**Calculated electron affinity and ionisation energy for films with (010) faces**

The table below lists electron affinity and ionisation energy for 9 films with (010) faces, calculated with PBE in GPAW. These calculations start from structures relaxed earlier with PBEsol.

| crystal | crystal structure | film | electron affinity (eV) | ionisation energy (eV) |
|---|---|---|---|---|
| BaH2(010) | Pnma | 10.3 Å | 0.966 | 3.61 |
| Na2Zn2S3(010) | P2_1/c | 3.5 Å | 2.161 | 4.74 |
| TeO2(010) | P2_12_12_1 | 9.9 Å | 2.211 | 5.03 |
| BiSI(010) | Pnma | 6.2 Å | 3.813 | 5.18 |
| BiSbTe4(010) | C2/m | 9.2 Å | 3.967 | 4.10 |
| ZnSiS3(010) | Cc | 16.7 Å | 4.115 | 5.83 |
| In4SbAsP2(010) | Cm | 6.4 Å | 4.415 | 4.85 |
| TiSnO4(010) | Cmmm | 6.7 Å | 5.083 | 7.51 |
| SiGeO4(010) | Cmmm | 12.3 Å | 5.393 | 7.65 |

Of all entries, SiGeO4(010) shows the highest ionisation energy (7.65 eV) and BaH2(010) the lowest (3.61 eV). In most pairs of crystals, the one with the larger electron affinity also has the higher ionisation energy. For BiSbTe4(010) and TeO2(010) the order is different: BiSbTe4(010) has the larger electron affinity (3.967 eV versus 2.211 eV), while its ionisation energy (4.10 eV) is lower than that of TeO2(010) (5.03 eV). Averaged over the 3 crystals that contain oxygen, the ionisation energy is 6.73 eV. For the rest it is 4.72 eV.